### Calculated maximum zone-centre phonon frequency without LO shift and linear thermal expansion coefficient at 300 K of crystals of three elements

For 10 crystals of three elements I have computed the maximum zone-centre phonon frequency without LO shift and linear thermal expansion coefficient at 300 K with PET-OMAD-S, using UPET 0.3.1. The results are collected in the table below.

| crystal | max. phonon at Γ, no LO shift (cm⁻¹) | linear thermal expansion at 300 K (×10⁻⁶/K) |
|---|---|---|
| Zn2BeS3 (P3m1) | 586.7 | 6.85 |
| AlHO2 (Pmn2_1) | 2051.7 | 7.34 |
| AlRu2Mo (Heusler) | 309.9 | 7.84 |
| AlIn2Sb3 (P3m1) | 307.1 | 8.45 |
| CuPdSb2 (P-3m1) | 219.6 | 14.18 |
| Al2CoCu (Heusler) | 324.8 | 14.28 |
| KSbO3 (R-3) | 617.5 | 14.72 |
| LuBSe3 (R-3c) | 727.7 | 14.87 |
| Al2CuAg (P2/m) | 363.7 | 21.50 |
| RbLiS (P4/nmm) | 381.7 | 29.11 |

I can see no clear relation between linear thermal expansion coefficient at 300 K and maximum zone-centre phonon frequency without LO shift in this table. The linear thermal expansion coefficient at 300 K ranges from 6.85 ×10⁻⁶/K for Zn2BeS3 to 29.11 ×10⁻⁶/K for RbLiS.